Formation energy, volume per atom and refractive index of crystals that contain zinc, calculated

The table gives formation energy, volume per atom and refractive index of 11 crystals that contain zinc. These are calculated values, obtained with PBE in the unnamed code.

| crystal | structure | formation energy (eV/atom) | volume per atom (Å³) | long-wavelength refractive index |
|---|---|---|---|---|
| ZnSiN2 | P2_1/c | −0.67 | 11.132 | 2.231 |
| MgZnO2 | P3m1 | −2.02 | 12.257 | 1.950 |
| ZnGeN2 | P2_1/c | −0.09 | 12.368 | 2.444 |
| ZnS | zinc blende | −0.82 | 20.163 | 2.439 |
| ZnS | R3m | −0.82 | 20.171 | 2.432 |
| Zn2SeS | P3m1 | −0.75 | 21.835 | 2.551 |
| Zn3CdSeS3 | Cm | −0.74 | 22.409 | 2.501 |
| ZnGa2Se4 | I-4 | −0.65 | 25.046 | 2.776 |
| ZnHg2S3 | C2 | −0.32 | 25.336 | 2.512 |
| ZnPbTeSe | R3m | −0.40 | 34.906 | 2.939 |
| Cs2LaYZn2Te6 | C2/m | −1.14 | 39.040 | 2.511 |

The refractive index ranges from 1.950 for MgZnO2 to 2.939 for ZnPbTeSe. In most cases, a larger volume per atom goes with a higher refractive index. Cs2LaYZn2Te6 and ZnGa2Se4 do not fit. With 39.040 Å³ against 25.046 Å³, Cs2LaYZn2Te6 has the larger volume per atom. Its refractive index, 2.511, is nonetheless lower than that of ZnGa2Se4, 2.776. For crystals that contain selenium (4 of them), the average refractive index is 2.692. For the others it is 2.360. With 12.257 Å³ and 12.368 Å³, MgZnO2 and ZnGeN2 match in volume per atom. In refractive index they differ, at 1.950 and 2.444.